Overview of point defects in crystals that contain indium with calculated distance to the site's neighbours and change in volume per atom

This table gives calculated values, not measured ones: the distance to the site's neighbours and change in volume per atom of 10 point defects in crystals that contain indium, obtained with PBEsol in VASP 6.6.1.

```
crystal      crystal structure                                                                defect  mean distance to neighbours (Å)  change in volume (%)
In2TeC                     R3m                                                              7.14% Zn                           2.1472                -1.894
Ga3InN4                   P3m1                                                              16.7% Ge                           1.9622                 1.626
InAuTe2                   P3m1                                            Cd-doped, cell of 36 atoms                           2.8574                -0.548
Al5InSb3As3               P3m1                                            Si-doped, cell of 48 atoms                           2.4266                -0.943
AlIn2As3                 I-4m2                                            Se-doped, cell of 30 atoms                           2.6597                 1.185
Al2InN3                   P3m1                                            Si-doped, cell of 36 atoms                           1.8079                -0.454
Ga2In2GeO8                  Cm                                            Al-doped, cell of 26 atoms                           1.9484                -1.422
GaIn2As2P                 P3m1                                            Cd-doped, cell of 24 atoms                           2.5733                -0.730
ScInN2                    R-3m   O-doped, +1.2% biaxial strain in the (0001) plane, cell of 28 atoms                           2.3565                 0.538
AlInCdO4                   R3m  Hg-doped, +1.5% biaxial strain in the (0001) plane, cell of 28 atoms                           2.3050                 0.696
```

In this table, the change in volume per atom and the distance to the site's neighbours show no clear relation. The 3 crystals that contain nitrogen have a mean distance to the site's neighbours of 2.0422 Å, the others a mean of 2.4168 Å.